The 8 crystals of space group R-3m in this table are compared by mean nearest-neighbour distance, Poisson's ratio, longitudinal speed of sound and transverse speed of sound. The calculations used PET-OMat-S and were run in UPET 0.3.1.

| crystal | mean nearest-neighbour distance (Å) | Poisson's ratio | longitudinal speed of sound (km/s) | transverse speed of sound (km/s) |
|---|---|---|---|---|
| LiScS2 | 2.605 | 0.2377 | 6.125 | 3.593 |
| NiIrSi4 | 2.380 | 0.4014 | 5.394 | 2.189 |
| SiC4 | 1.610 | 0.1473 | 13.727 | 8.829 |
| Sc4InN5 | 2.268 | 0.2271 | 8.295 | 4.929 |
| Al4Ni2AgRu | 2.529 | 0.3286 | 5.797 | 2.929 |
| FePd | 2.675 | 0.3267 | 4.984 | 2.528 |
| CsLuS2 | 2.915 | 0.2516 | 3.766 | 2.170 |
| ZnSnSe2 | 2.804 | 0.3684 | 3.569 | 1.629 |

The mean nearest-neighbour distance is largest for CsLuS2 (2.915 Å) and smallest for SiC4 (1.610 Å). There is a general tendency for the mean nearest-neighbour distance to be smaller where the longitudinal speed of sound is higher. Compare LiScS2 (longitudinal speed of sound 6.125 km/s, mean nearest-neighbour distance 2.605 Å) with NiIrSi4 (longitudinal speed of sound 5.394 km/s, mean nearest-neighbour distance 2.380 Å). The longitudinal speed of sound is higher for LiScS2, but the mean nearest-neighbour distance is larger, contrary to the tendency.